Table of effective hole mass and Poisson's ratio for crystals that contain oxygen

Using the unnamed code and r2SCAN, we obtained the effective hole mass and Poisson's ratio of 13 crystals that contain oxygen, listed in the table that follows.

| crystal | hole mass (mₑ) | Poisson's ratio |
|---|---|---|
| SrBiSbO6 (P312) | 4.041 | 0.296 |
| Ta2O5 (Pmmn) | 2.186 | 0.365 |
| CeZr3O8 (Pm-3m) | 1.489 | 0.312 |
| SnPb5O8 (P4_22_12) | 1.265 | 0.391 |
| ZrAl2O5 (Cmcm) | 1.183 | 0.303 |
| BaNb2O6 (P-31m) | 1.138 | 0.332 |
| Y2Au2SO3 (Pm) | 1.087 | 0.382 |
| MgGa2O4 (Imma) | 0.952 | 0.280 |
| Sn9Pb3O16 (C222) | 0.942 | 0.353 |
| VAgO3 (Fd-3m) | 0.784 | 0.361 |
| ZnO (rock salt) | 0.779 | 0.329 |
| Ba2Hf2S3O3 (Fmmm) | 0.740 | 0.240 |
| ScAgO2 (R-3m) | 0.723 | 0.368 |

The effective hole mass is largest for SrBiSbO6 (4.041 mₑ) and smallest for ScAgO2 (0.723 mₑ). The effective hole mass and the Poisson's ratio do not appear to be related in any systematic way here.